For 10 crystals that contain titanium, the table gives the bulk modulus, volume per atom and Poisson's ratio as PET-OMAD-S calculations in UPET yield them.

| crystal | structure | bulk modulus (GPa) | volume per atom (Å³) | Poisson's ratio |
|---|---|---|---|---|
| Ti2NCl | P-6m2 | 141 | 11.912 | 0.1937 |
| Zr3TiN4 | Pm-3m | 240 | 11.253 | 0.2629 |
| ZrHfTi2Nb2N6 | P3m1 | 271 | 10.470 | 0.2816 |
| TiAl2Ru3 | P-3m1 | 202 | 13.466 | 0.3003 |
| TiSiC2 | P6_3mc | 181 | 11.636 | 0.3090 |
| TiSi2C3 | I-4m2 | 193 | 11.217 | 0.3250 |
| Ti2TaPd3Ge3 | Amm2 | 168 | 15.306 | 0.3350 |
| TiTa2N | P4/nmm | 198 | 13.782 | 0.3450 |
| Ti2ZnN2 | P4mm | 105 | 14.508 | 0.3693 |
| TiCdBi2 | R3m | 44 | 27.762 | 0.4233 |

A larger volume per atom usually goes with a lower bulk modulus, although the trend is not strict. Compare TiAl2Ru3 with TiSiC2: the volume per atom of TiAl2Ru3, 13.466 Å³, exceeds that of TiSiC2, 11.636 Å³, yet the bulk modulus of TiAl2Ru3, 202 GPa, is higher than the 181 GPa of TiSiC2.